**Computed effective electron mass, minimum direct gap, effective hole mass and volume per atom across crystals of three elements**

This table summarizes effective electron mass, minimum direct gap, effective hole mass and volume per atom of 10 crystals of three elements, as computed at the PBEsol level with VASP 6.6.1.

```
crystal  structure  electron mass (mₑ)  minimum direct gap (eV)  hole mass (mₑ)  volume per atom (Å³)
Mg4ZnO5       C2/m                0.32                     3.85            1.21                   9.4
CrIn2O6      P-31m                1.27                     0.63            0.78                  11.2
YAsO4       I4_1/a                0.48                     3.77            1.74                  11.6
Hf2SiN4      I-42d                0.50                     1.59            0.98                  12.1
Cu7AuO4       P2/m                1.76                     0.40            0.33                  13.2
SrMg2N2      P-3m1                0.19                     1.81            0.47                  14.3
K3LiO2       Pn-3m                0.42                     1.61            3.84                  19.0
Ga3InP4        R3m                0.12                     1.01            0.22                  21.4
HgPb2S3       P3m1                0.12                     0.43            0.80                  30.8
CsAuI3      I4/mmm                0.15                     0.49            0.15                  39.6
```

Across the set, volume per atom spans 9.4 Å³ (Mg4ZnO5) to 39.6 Å³ (CsAuI3). Crystals with a larger volume per atom tend to have a smaller effective electron mass. Compared with Mg4ZnO5, Cu7AuO4 has a larger volume per atom (13.2 Å³ versus 9.4 Å³) and yet a larger effective electron mass (1.76 mₑ versus 0.32 mₑ). The 5 crystals that contain oxygen have a mean volume per atom of 12.9 Å³, the others 23.6 Å³.